For 7 point defects in crystals that contain tantalum, the density of states near the Fermi level and change in volume per atom given here were computed at the PBEsol level using VASP.

```
crystal   crystal structure                      defect  DOS within 0.4 eV of the Fermi level (states/eV per atom)  change in volume (%)
ZrTa2N3               P-6m2                    5.56% Cl                                                        0.4                 2.308
TiTa3C4              P4/mmm  Zr-doped, cell of 32 atoms                                                        0.3                 1.366
TiTaRu2              P4/mmm  Zr-doped, cell of 32 atoms                                                        1.0                 1.262
TaNbN2                P-6m2   O-doped, cell of 36 atoms                                                        0.2                 0.259
Ti3TaSi4               Pmmm                    12.5% Sn                                                        0.6                 4.576
HfTa2C3               P-3m1                     5.56% P                                                        0.3                 2.456
Ta2Si3C5              I-4m2                       20% N                                                        0.5                -2.096
```

The largest change in volume per atom in the table belongs to Ti3TaSi4 with 12.5% Sn (4.576 %), and the smallest to Ta2Si3C5 with 20% N (-2.096 %). The density of states near the Fermi level and the change in volume per atom appear to be unrelated for the crystals considered here.